Calculated band gap, electron affinity and surface energy for films with (010) faces

For each of 7 films with (010) faces, the band gap, electron affinity and surface energy were calculated with PBE, using GPAW, and are entered in the table.

```
crystal         crystal structure    film  band gap (eV)  electron affinity (eV)  surface energy (J/m²)
Cd2SnO4(010)                 Pbam  15.2 Å           0.50                     5.4                    0.8
SnS(010)                     Pnma   6.0 Å           0.88                     4.3                    0.4
Ga3In2P5(010)                  Cm   4.0 Å           1.95                     3.5                    0.5
AlInO3(010)                    Cc   9.2 Å           2.05                     4.5                    1.2
CsGeBr2Cl(010)                 Cm  16.0 Å           2.29                     3.4                    0.1
ZrHfO4(010)                    Pc  15.2 Å           3.41                     3.6                    1.7
BaF2(010)                    Pnma   6.2 Å           5.59                     1.1                    0.5
```

- The largest band gap in the table is that of BaF2(010) (5.59 eV), the smallest that of Cd2SnO4(010) (0.50 eV).
- In crystals whose band gap is larger, the electron affinity is mostly smaller.
- The trend fails for AlInO3(010) and SnS(010). Although the band gap of AlInO3(010) is larger (2.05 eV, against 0.88 eV), its electron affinity is larger, at 4.5 eV against 4.3 eV.